Computed values of minimum direct gaps for crystals that contain gallium

I used SIESTA with PBEsol+D3 to calculate the minimum direct gaps for 11 crystals that contain gallium. The table gives the values I obtained. For the geometry of each crystal I used structures relaxed earlier with PBE+D3(BJ). The mean atomic mass follows from the formula of each crystal and was not obtained from the calculations.

| crystal | structure | mean atomic mass (u) | minimum direct gap (eV) |
|---|---|---|---|
| GaIn3Se4 | P3m1 | 91.26 | 0.28 |
| GaTlS2 | P3m1 | 84.56 | 0.23 |
| GaIn2Se2S | Cm | 81.56 | 0.57 |
| GaSe | P6_3/mmc | 74.35 | 0.81 |
| GaSe | P-6m2 | 74.35 | 0.69 |
| AlGa2In3Se3S3 | Cm | 70.33 | 0.77 |
| GaIn3S4 | P3m1 | 67.80 | 0.79 |
| GaS | P6_3/mmc | 50.89 | 1.57 |
| ZnGa2S4 | R-3m | 47.58 | 1.20 |
| ZnGa2S4 | I-4 | 47.58 | 2.53 |
| ZnGa2S4 | P-42m | 47.58 | 2.15 |

- At the top of the range for minimum direct gap is ZnGa2S4 (I-4) with 2.53 eV, and at the bottom is GaTlS2 with 0.23 eV.
- As far as I can see, the mean atomic mass tends to be lower where the minimum direct gap is larger, with some exceptions.
- I noticed at least one case that does not fit. With 0.81 eV, the minimum direct gap of GaSe (P6_3/mmc) is larger than the 0.77 eV of AlGa2In3Se3S3, but the mean atomic mass of GaSe (P6_3/mmc) is higher, at 74.35 u against 70.33 u.